What follows is a table of 11 crystals of space group Imm2 that contain arsenic, each given with its maximum zone-centre phonon frequency without LO shift, minimum optical phonon frequency and volume per atom. None of these figures was measured: they come from calculations with PBE, carried out in the unnamed code.

```
crystal,"max. phonon at Γ, no LO shift (cm⁻¹)",min. optical phonon at Γ (cm⁻¹),volume per atom (Å³)
In5Sb4As,194.3,35,35.1
GaIn4As5,230.4,45,28.4
AlIn2As2N,407.6,45,21.9
In5As3P2,302.0,45,28.3
AlIn2SbAs2,317.8,45,29.6
In5AsP4,317.6,49,27.0
AlIn2As2P,365.0,51,26.3
Ga3Sb2As,239.0,55,27.8
AlGaInAs3,348.0,57,25.5
Al3As2P,407.6,96,22.6
Ta2AsP,375.2,127,16.7
```

The spread in volume per atom is bounded by Ta2AsP, at 16.7 Å³, and In5Sb4As, at 35.1 Å³. Broadly speaking, maximum zone-centre phonon frequency without LO shift and volume per atom move in opposite directions in this table. The tendency does not hold everywhere. For AlIn2SbAs2, the maximum zone-centre phonon frequency without LO shift is 317.8 cm⁻¹, above the 239.0 cm⁻¹ of Ga3Sb2As, but the volume per atom of AlIn2SbAs2, 29.6 Å³, is larger than that of Ga3Sb2As, 27.8 Å³. Averaged over the 3 crystals that contain antimony, the volume per atom is 30.8 Å³. For the remainder, the average is 24.6 Å³. A calculation of this type cannot establish that a crystal can be made, and some of those considered here are so far known only from theory.